For 7 crystals of space group P3m1, the density, maximum zone-centre phonon frequency without LO shift and elastic constant C13 were calculated with PET-MAD-S 1.6 using UPET 0.3.1. The values are given below.

| crystal | density (g/cm³) | max. phonon at Γ, no LO shift (cm⁻¹) | C13 (GPa) |
|---|---|---|---|
| CuAuSnBi | 11.06 | 183.8 | 59 |
| MgZn2Cd3S6 | 4.13 | 400.4 | 44 |
| MgSnPbSe3 | 6.29 | 235.0 | 40 |
| Al4In2As5N | 4.49 | 711.3 | 38 |
| MgZn5Hg2Te8 | 5.97 | 287.9 | 25 |
| K2Ge2SbP | 3.64 | 299.4 | 19 |
| AlBAsN | 4.03 | 1131.0 | 17 |

Of all entries, CuAuSnBi has the highest elastic constant C13, at 59 GPa, while AlBAsN has the lowest elastic constant C13, at 17 GPa. On the whole, elastic constant C13 increases along with density: where the density is higher, the elastic constant C13 is usually higher too. Exceptions exist, such as MgZn5Hg2Te8 compared with MgZn2Cd3S6. The density of MgZn5Hg2Te8 (5.97 g/cm³) is higher than that of MgZn2Cd3S6 (4.13 g/cm³), but its elastic constant C13 (25 GPa) is lower than 44 GPa.